## A survey of mean nearest-neighbour distance, formation energy and maximum zone-centre phonon frequency without LO shift in crystals of three elements

Below, 15 crystals of three elements are compared by their mean nearest-neighbour distance, formation energy and maximum zone-centre phonon frequency without LO shift, each calculated with HSE06 as implemented in the unnamed code.

```
crystal            mean nearest-neighbour distance (Å)  formation energy (eV/atom)  max. phonon at Γ, no LO shift (cm⁻¹)
Sc3ZnO (Pm-3m)                                   2.357                       -1.45                                 495.2
Hf2GaC (P6_3/mmc)                                2.436                       -0.87                                 615.3
Y3Mg2Sn (P-3m1)                                  3.175                       -0.41                                 246.1
LuVO4 (I4_1/amd)                                 1.789                       -3.11                                 945.6
AlIrO4 (I4_1md)                                  1.874                       -1.65                                 799.4
CaPbO3 (R-3)                                     2.170                       -1.75                                 571.9
La3GaO (Pm-3m)                                   2.709                       -1.46                                 371.6
Al2CuRu3 (P4/mmm)                                2.560                       -0.31                                 320.7
CdGeP2 (I-42d)                                   2.394                       -0.17                                 393.1
FeCo2Pb (Heusler)                                2.655                        0.10                                 188.7
HfZn3Ga3 (R-3m)                                  2.773                       -0.21                                 230.6
SiSnP2 (I-42d)                                   2.401                        0.07                                 499.7
AlAuS2 (I-42d)                                   2.329                       -0.71                                 445.7
Hf2TaN (Cmmm)                                    2.193                       -0.81                                 679.0
InCuAg2 (I4/mmm)                                 2.885                       -0.03                                 158.2
```

Of all entries, LuVO4 shows the highest maximum zone-centre phonon frequency without LO shift, 945.6 cm⁻¹, and InCuAg2 the lowest, 158.2 cm⁻¹. The maximum zone-centre phonon frequency without LO shift and the mean nearest-neighbour distance tend to run counter to each other, with a higher maximum zone-centre phonon frequency without LO shift generally accompanied by a smaller mean nearest-neighbour distance. Hf2GaC does not fit this tendency: its maximum zone-centre phonon frequency without LO shift is higher than that of AlAuS2 (615.3 cm⁻¹ against 445.7 cm⁻¹), yet its mean nearest-neighbour distance is larger (2.436 Å against 2.329 Å).